The calculations cover 11 crystals of four elements. They were run with optB88-vdW in SIESTA. The table collects the resulting maximum atomic spin moments. Before these calculations, all structures had been relaxed with PBE+D3(BJ). Mean atomic mass needs no calculation of the crystal. The formula fixes it.

| crystal | max. spin moment of an atom (μB) | mean atomic mass (u) |
|---|---|---|
| Al2CuSiO6 (P-3m1) | 0.62 | 24.2 |
| Ca2FeClO3 (P4/nmm) | 3.47 | 31.3 |
| Sr3Fe2Br2O5 (I4/mmm) | 3.29 | 51.2 |
| VWMo2S8 (P-6m2) | 0.71 | 56.9 |
| Cd3Cu2Sn3O8 (P4mm) | 0.00 | 59.3 |
| VMoSe2S2 (P3m1) | 0.86 | 61.5 |
| NbVW2S8 (Pmm2) | 0.33 | 64.0 |
| VWSe2S2 (P3m1) | 0.86 | 76.1 |
| Nb2Mo2Te3Se5 (P3m1) | 0.00 | 96.3 |
| HfTaVSe6 (P3m1) | 1.26 | 98.2 |
| HfVPtTe6 (P3m1) | 1.86 | 132.2 |

In this table, knowing the maximum atomic spin moment of a crystal tells us little about its mean atomic mass.